We calculated the mean nearest-neighbour distance, Young's modulus and bulk modulus of 9 crystals of four elements with PBEsol, using VASP, and collected the results in the table below.

| crystal | mean nearest-neighbour distance (Å) | Young's modulus (GPa) | bulk modulus (GPa) |
|---|---|---|---|
| Na3Li3Br2Cl4 (C2/m) | 2.6141 | 40.83 | 27.5 |
| NbAlRhRu (P4mm) | 2.6027 | 246.51 | 229.2 |
| CdSnPbSe3 (P3m1) | 2.9156 | 63.80 | 60.0 |
| Al2In3SbP4 (Cm) | 2.4604 | 86.23 | 66.8 |
| Be2AlCuS4 (I-42m) | 2.1551 | 124.32 | 93.8 |
| PdPt2IrSi4 (Pm) | 2.4078 | 221.10 | 203.4 |
| LaSc2BiO6 (R3) | 2.1244 | 165.09 | 127.0 |
| SrTiNiAs2 (I-4m2) | 2.6140 | 83.91 | 73.2 |
| AlGaIn2As4 (Cm) | 2.4988 | 84.11 | 63.3 |

For the bulk modulus, the range runs from 27.5 GPa for Na3Li3Br2Cl4 up to 229.2 GPa for NbAlRhRu. There is a tendency for a higher Young's modulus to come with a higher bulk modulus, with some exceptions. For Al2In3SbP4 against SrTiNiAs2 it works the other way: the higher Young's modulus belongs to Al2In3SbP4 (86.23 GPa against 83.91 GPa), but the bulk modulus of Al2In3SbP4 is lower (66.8 GPa against 73.2 GPa).